**Minimum optical phonon frequency, formation energy, density and maximum zone-centre phonon frequency without LO shift across crystals of three elements**

For 9 crystals of three elements, the minimum optical phonon frequency, formation energy, density and maximum zone-centre phonon frequency without LO shift given below were calculated at the PET-OMat-S level using UPET 0.3.1.

| crystal | structure | min. optical phonon at Γ (cm⁻¹) | formation energy (eV/atom) | density (g/cm³) | max. phonon at Γ, no LO shift (cm⁻¹) |
|---|---|---|---|---|---|
| NbBC2 | P6_3mc | -128.2 | 0.61 | 4.992 | 808.0 |
| InCu2Ag3 | P-6m2 | 43.0 | 0.13 | 9.228 | 193.3 |
| In4Ni5Sn | Cm | 50.1 | -0.03 | 8.518 | 235.2 |
| Si11GeC2 | R3m | 57.5 | 0.25 | 2.736 | 727.6 |
| NbMnSn2 | P2_1 | 59.1 | 0.06 | 8.167 | 218.7 |
| TaNbBi2 | Imm2 | 73.9 | 0.50 | 12.298 | 198.2 |
| Zr2NCl | P-6m2 | 114.7 | -1.19 | 6.271 | 456.5 |
| Ti2AlRu | Heusler | 114.8 | -0.44 | 6.028 | 334.3 |
| AlCo6P4 | P-6m2 | 130.2 | -0.58 | 6.787 | 470.0 |

The table shows density and maximum zone-centre phonon frequency without LO shift moving in opposite directions: where the density is higher, the maximum zone-centre phonon frequency without LO shift is mostly lower. AlCo6P4 and Ti2AlRu run against this tendency. The density of AlCo6P4 is higher (6.787 g/cm³ against 6.028 g/cm³), yet its maximum zone-centre phonon frequency without LO shift is higher (470.0 cm⁻¹ against 334.3 cm⁻¹). In terms of density, TaNbBi2 (12.298 g/cm³) and Si11GeC2 (2.736 g/cm³) mark the two ends of the range. Negative entries in the phonon frequency table represent imaginary frequencies, and a structure that shows them is not stable in the form given.